The work function and density of states near the Fermi level shown below were not measured but calculated, with WC in SIESTA 5.4.2, for 11 films with (110) faces. It is important to know that the atomic positions and cell shapes came from an earlier relaxation with PBE.

```
crystal         crystal structure    film  work function (eV)  DOS within 0.2 eV of the Fermi level (states/eV per atom)
TiNbCN(110)                P4/mmm   4.4 Å                 3.0                                                       0.36
HfReTe2S2(110)               Imm2  15.8 Å                 4.7                                                       0.34
WMo(110)                   P4/mmm   4.5 Å                 4.4                                                       0.92
ScInCu2(110)              Heusler   9.1 Å                 3.8                                                       0.62
TiTaSi4(110)                 F222   8.3 Å                 4.0                                                       0.55
Al5Ni3Cu2(110)             P4/mmm   6.2 Å                 4.6                                                       0.47
HfTaSi(110)                  Fmmm   6.7 Å                 3.5                                                       0.96
CuPt3(110)                   Pmmm   4.5 Å                 5.7                                                       1.50
Li2LuMg(110)              Heusler  10.0 Å                 2.8                                                       0.95
NbNiSi(110)          half-Heusler   6.0 Å                 4.4                                                       0.56
ScTaCo2(110)               P4/mmm  13.1 Å                 3.5                                                       0.88
```

For these crystals, the density of states near the Fermi level varies without any clear link to the work function. If we sort the table by density of states near the Fermi level, CuPt3(110) comes out on top with 1.50 states/eV per atom, and HfReTe2S2(110) sits at the bottom with 0.34 states/eV per atom.